Calculated maximum shift of a host atom, gap between filled and empty levels and outward shift of the neighbours for point defects in crystals that contain oxygen

This covers 14 point defects in crystals that contain oxygen. The maximum shift of a host atom, gap between filled and empty levels and outward shift of the neighbours in the table were all obtained from r2SCAN calculations in the unnamed code.

\begin{tabular}{lrrrrr}
\hline
crystal & crystal structure & defect & max. shift of a host atom (Å) & gap between filled and empty levels (eV) & mean outward shift of neighbours (Å) \\
\hline
CaCdSi2O6 & C2/c & Cd-on-Ca antisite, cell of 40 atoms & 0.1 & 3.855 & -0.031 \\
K2NbSbO6 & Pmm2 & O vacancy (site 5 of 5), cell of 39 atoms & 0.0 & 0.174 & 0.000 \\
Na3InP2O8 & C2/m & Na vacancy (6-fold site), cell of 41 atoms & 0.2 & 0.000 & 0.091 \\
CaHf2PbO6 & Imm2 & O vacancy (site 1 of 3), cell of 39 atoms & 0.4 & 1.416 & 0.117 \\
MgZnO2 & P3m1 & O vacancy (next to 4 Zn), cell of 31 atoms & 0.3 & 2.451 & -0.176 \\
Mg2Zn5O7 & R3m & Zn vacancy (site 3 of 5), cell of 41 atoms & 0.2 & 0.000 & 0.221 \\
SrSc2O4 & Cmcm & Sc vacancy, cell of 41 atoms & 0.3 & 0.000 & 0.158 \\
LuAl2GaO6 & R3 & O vacancy (site 1 of 2), cell of 39 atoms & 0.6 & 3.746 & -0.094 \\
LaBiTeO2 & I4mm & Bi-on-La antisite, cell of 25 atoms & 0.1 & 1.143 & -0.046 \\
Na3LiAl4O8 & C2 & Na vacancy (site 2 of 2), cell of 31 atoms & 0.3 & 0.000 & 0.077 \\
Ba2TiSnO6 & Amm2 & O vacancy (next to 1 Sn and 1 Ti), cell of 39 atoms & 0.3 & 1.707 & -0.058 \\
GeBi2O5 & Cmc2\_1 & Bi vacancy, cell of 31 atoms & 0.9 & 0.281 & 0.403 \\
GaInCu2O4 & C2/m & In vacancy, cell of 31 atoms & 0.2 & 0.000 & 0.168 \\
SnSiO4 & Cmmm & Si-on-Sn antisite, −1\% biaxial strain in the (001) plane, cell of 24 atoms & 0.2 & 2.985 & -0.168 \\
\hline
\end{tabular}

Going up in gap between filled and empty levels, the outward shift of the neighbours mostly goes down: a larger gap between filled and empty levels tends to come with a smaller outward shift of the neighbours. The Bi vacancy in GeBi2O5 doesn't fit that tendency. Its gap between filled and empty levels is larger than that of the Na vacancy in Na3InP2O8 (0.281 eV against 0.000 eV), yet its outward shift of the neighbours is larger (0.403 Å against 0.091 Å).